Below you'll find the band gaps of 9 crystals that contain selenium. Everything was calculated in GPAW 26.7.0 at the PBE0@PBE level. The geometries come from an earlier relaxation with r2SCAN+D3(BJ). The mean atomic mass follows directly from the chemical formula, so no calculation was needed for it.

| crystal | band gap (eV) | mean atomic mass (u) |
|---|---|---|
| GaInSe2 (P3m1) | 1.812 | 85.6 |
| GaIn3Se4 (P3m1) | 1.681 | 91.3 |
| WSeS (P6_3mc) | 2.028 | 98.3 |
| Ga4TeSe3 (P2/m) | 2.082 | 80.4 |
| ZrSnSe2S2 (P3m1) | 1.989 | 72.0 |
| Ga4TeSe3 (Cm) | 2.007 | 80.4 |
| WSe2 (P6_3/mmc) | 2.068 | 113.9 |
| ZrHf3Se8 (C2/m) | 1.860 | 104.9 |
| As2Se3 (P2_1/c) | 2.681 | 77.4 |

Sorting by mean atomic mass doesn't put band gap in any recognisable order here. The largest band gap in the table belongs to As2Se3, at 2.681 eV, and the smallest to GaIn3Se4, at 1.681 eV.